Listed here are 6 crystals that contain scandium together with their effective hole mass and minimum direct gap. The calculations used PBEsol as implemented in FLEUR MaX-R8.1. The calculations start from structures already relaxed with HSE06. The mean atomic mass follows directly from each formula and is not a result of the calculations.

| crystal | hole mass (mₑ) | minimum direct gap (eV) | mean atomic mass (u) |
|---|---|---|---|
| LiScO2 (R-3m) | 1.1 | 3.846 | 20.97 |
| La2ScAlO6 (C2/m) | 1.4 | 4.040 | 44.58 |
| Lu2ScAlO6 (C2/m) | 1.2 | 3.828 | 51.79 |
| ScCdPS (R3m) | 1.7 | 2.052 | 55.10 |
| ScTaSn2O6 (Fm-3m) | 0.4 | 1.779 | 55.93 |
| ScAuO2 (R-3m) | 0.4 | 1.860 | 68.48 |

The minimum direct gap is largest for La2ScAlO6 and smallest for ScTaSn2O6, at 4.040 eV and 1.779 eV respectively. On the whole, mean atomic mass runs against minimum direct gap: where the minimum direct gap is larger, the mean atomic mass tends to be lower.

La2ScAlO6 and LiScO2 go against this: La2ScAlO6 has the larger minimum direct gap of the two (4.040 eV against 3.846 eV), yet its mean atomic mass is higher, 44.58 u against 20.97 u. The minimum direct gap barely separates LiScO2 (3.846 eV) from Lu2ScAlO6 (3.828 eV), whereas the mean atomic mass does: 20.97 u against 51.79 u. Whether each of these crystals can be made is not settled by such calculations, and some of them exist only on paper.